### Results for crystals of three elements: elastic constant C11 and elastic constant C13

For 19 crystals of three elements, the elastic constant C11 and elastic constant C13 come from calculations with optB88-vdW in SIESTA 5.4.2. The table collects them.

| crystal | C11 (GPa) | C13 (GPa) |
|---|---|---|
| HfGeN2 (P4/mmm) | 313 | 106.1 |
| Zn4TeSe3 (R3m) | 98 | 38.7 |
| Y2PN (P4/mmm) | 214 | 44.1 |
| Sr2NF (R-3m) | 134 | 35.5 |
| K2MgI4 (I4/mmm) | 37 | 12.6 |
| GaInS2 (R3m) | 81 | 12.8 |
| NaNbO2 (P6_3/mmc) | 364 | 55.3 |
| MgSnO2 (P4mm) | 94 | 9.6 |
| ZnGeN2 (R-3m) | 400 | 84.9 |
| GaBN2 (R3m) | 352 | 100.0 |
| ZnBeS2 (P3m1) | 125 | 37.7 |
| SrCuO2 (P4/mmm) | 241 | 43.0 |
| YGaN2 (R-3m) | 296 | 89.0 |
| ZnSiN2 (R-3m) | 500 | 70.3 |
| SrPbF4 (R-3m) | 112 | 62.9 |
| CuSnO2 (P4mm) | 138 | 23.9 |
| NbSiC2 (P6_3mc) | 348 | 109.7 |
| RbZnCl3 (P6_3/mmc) | 44 | 9.3 |
| NaNbSe2 (P6_3/mmc) | 131 | 36.6 |

Of all crystals in the table, ZnSiN2 has the highest elastic constant C11 and K2MgI4 the lowest. Crystals with a higher elastic constant C11 mostly have a higher elastic constant C13 as well.

Compare NaNbO2 with YGaN2. The elastic constant C11 is 364 GPa for NaNbO2 and 296 GPa for YGaN2. The elastic constant C13 is 55.3 GPa for NaNbO2 and 89.0 GPa for YGaN2, so it is lower for the crystal with the higher elastic constant C11. ZnSiN2 and HfGeN2 form one more exception. The elastic constant C11 is higher for ZnSiN2 (500 GPa) than for HfGeN2 (313 GPa). The elastic constant C13, however, is lower for ZnSiN2. It is 70.3 GPa, compared with 106.1 GPa for HfGeN2.